Formation energy, density and volume per atom of crystals of space group C2/m

For 9 crystals of space group C2/m, the table gives the formation energy, density and volume per atom as calculated with SevenNet-l3i5+D3(BJ) in SevenNet. Unlike the other columns, the mean atomic mass comes directly from the formula rather than from the calculations.

```
crystal    mean atomic mass (u)  formation energy (eV/atom)  density (g/cm³)  volume per atom (Å³)
AlInCu2O4                    42                       −1.57            5.808                11.898
In2Ge2O7                     44                       −1.69            5.542                13.261
Zr2Hf3S10                    69                       −1.67            5.271                21.813
SnSeS                        77                       −0.45            5.208                24.418
YScN2                        40                       −1.94            5.197                12.931
Sb2Se5                       91                       −0.06            5.078                29.821
AlGaO3                       29                       −2.48            4.708                10.207
SnH4N2F2                     21                       −1.06            3.666                 9.501
AlSe                         53                       −0.59            3.499                25.142
```

With −0.06 eV/atom, Sb2Se5 tops the table in formation energy, and AlGaO3 comes last with −2.48 eV/atom. The mean atomic mass mostly increases along with the formation energy: a higher formation energy usually comes with a higher mean atomic mass. The tendency does not hold for SnH4N2F2 and In2Ge2O7. With a formation energy of −1.06 eV/atom, SnH4N2F2 exceeds In2Ge2O7 (−1.69 eV/atom) in this respect, but its mean atomic mass of 21 u is lower than that of In2Ge2O7, which is 44 u. Separating the 3 crystals that contain selenium from the rest gives mean values of formation energy of −0.37 eV/atom and −1.73 eV/atom, respectively.